Exercise: comparing minimum optical phonon frequency, birefringence, volume per atom and maximum zone-centre phonon frequency without LO shift across crystals of space group I-42m that contain oxygen

For this exercise, 11 crystals of space group I-42m that contain oxygen were calculated with PBEsol in VASP, and the table gives their minimum optical phonon frequency, birefringence, volume per atom and maximum zone-centre phonon frequency without LO shift.

| crystal | min. optical phonon at Γ (cm⁻¹) | birefringence, extraordinary less ordinary index | volume per atom (Å³) | max. phonon at Γ, no LO shift (cm⁻¹) |
|---|---|---|---|---|
| Hf3TiO8 | 68.92 | -0.1332 | 10.656 | 737.47 |
| ZrHf2SnO8 | 52.25 | -0.0952 | 11.089 | 698.74 |
| Al4CN2O | 299.42 | -0.0150 | 10.851 | 817.96 |
| Na3VO4 | 131.92 | -0.0031 | 14.847 | 821.53 |
| Cs3NbO8 | 35.25 | -0.0009 | 18.543 | 910.32 |
| Cs3TaO8 | 34.06 | 0.0104 | 18.596 | 900.57 |
| SrCaTi2O6 | -81.90 | 0.0119 | 11.445 | 815.04 |
| LiLaTi2O6 | -165.82 | 0.0278 | 11.139 | 822.92 |
| KTi2BiO6 | -143.57 | 0.0352 | 11.665 | 781.96 |
| SrZrAl2O6 | -232.63 | 0.0712 | 10.107 | 753.19 |
| LaLuAl2O6 | -154.10 | 0.0732 | 10.335 | 764.62 |

If we order the crystals by birefringence, the minimum optical phonon frequency mostly falls along the list. Not every pair follows this. Although Al4CN2O has a higher birefringence than Hf3TiO8 (-0.0150 against -0.1332), its minimum optical phonon frequency is higher (299.42 cm⁻¹ against 68.92 cm⁻¹). The trend also fails for Na3VO4 and ZrHf2SnO8: Na3VO4 has the higher birefringence of the two (-0.0031 against -0.0952), but its minimum optical phonon frequency is higher, 131.92 cm⁻¹ compared with 52.25 cm⁻¹ for ZrHf2SnO8. Of the crystals in the table, LaLuAl2O6 has the highest birefringence, 0.0732, and Hf3TiO8 the lowest, -0.1332. If we separate the 3 crystals that contain aluminium from the rest, the mean birefringence is 0.0431 for the first group and -0.0184 for the second.

The table reports imaginary phonon frequencies as negative numbers. When such a negative frequency appears, we conclude that the structure, as set up here, is not stable.